This section turns to 13 crystals of space group P4/mbm, whose mean nearest-neighbour distance and lattice parameter c were computed with PBEsol as implemented in CP2K 2026.2 and are listed in the table that follows. It should be kept in mind that the mean atomic mass is determined by the formula and is not an outcome of the calculations.

| crystal | mean nearest-neighbour distance (Å) | c (Å) | mean atomic mass (u) |
|---|---|---|---|
| Lu2Pd2Pb | 2.86 | 3.5225 | 154.0 |
| Lu2AgGe2 | 2.70 | 4.1566 | 120.6 |
| Y2Pd2Pb | 2.87 | 3.6608 | 119.6 |
| OsRe2B2 | 2.13 | 3.6552 | 116.9 |
| WSe3 | 2.31 | 3.8940 | 105.2 |
| La2InNi2 | 2.78 | 3.8571 | 102.0 |
| Sc2Pd2Pb | 2.82 | 3.2827 | 102.0 |
| CoRe2B2 | 2.07 | 3.3977 | 90.6 |
| FeRe2B2 | 2.08 | 3.4338 | 90.0 |
| Y2AgGe2 | 2.74 | 4.2632 | 86.2 |
| SrHfO3 | 2.18 | 4.1216 | 62.8 |
| LuB2C2 | 1.73 | 3.3719 | 44.1 |
| YB2C2 | 1.75 | 3.5166 | 26.9 |

Within this set, Y2Pd2Pb has the largest mean nearest-neighbour distance, at 2.87 Å, whereas LuB2C2 has the smallest mean nearest-neighbour distance, at 1.73 Å. In most cases, a crystal whose mean atomic mass is higher than that of another also has the larger mean nearest-neighbour distance of the two, though some pairs depart from this pattern. OsRe2B2 runs against this tendency: its mean atomic mass of 116.9 u is higher than that of Y2AgGe2 (86.2 u), yet its mean nearest-neighbour distance, 2.13 Å, is smaller than the 2.74 Å found for Y2AgGe2. Likewise, Lu2AgGe2 has a higher mean atomic mass than Sc2Pd2Pb, with 120.6 u as opposed to 102.0 u, but its mean nearest-neighbour distance is smaller: 2.70 Å for Lu2AgGe2 and 2.82 Å for Sc2Pd2Pb.